Calculated band gaps of crystals that contain germanium

The table below lists the band gaps of 14 crystals that contain germanium, as calculated with HSE06 in PySCF 2.15.1. The crystal structures had been relaxed beforehand with another method, PBEsol. Note the difference in kind: the mean atomic mass comes from the formula, not from the calculations.

```
crystal,mean atomic mass (u),band gap (eV)
HfGeO4 (Cmmm),52.5,3.148
GeSiC2 (P3m1),31.2,2.706
GeSe2 (I-42d),76.9,2.183
TiPtGe (half-Heusler),105.2,1.700
HfPtGe (half-Heusler),148.7,1.655
Si7Ge (Amm2),33.7,1.132
SiGe (Imm2),50.4,1.121
SiGe2 (Imm2),57.8,1.092
SiGe5 (P3m1),65.2,0.913
TiNiGe (half-Heusler),59.7,0.913
ZnGeAs2 (I-42d),72.0,0.839
ZnGe2SnN4 (Cm),48.2,0.786
ZnGeN2 (R3m),41.5,0.299
Ge3Sn (P-6m2),84.1,0.000
```

There is no obvious connection here between band gap and mean atomic mass. The largest band gap in the table belongs to HfGeO4, at 3.148 eV, and the smallest to Ge3Sn, at 0.000 eV.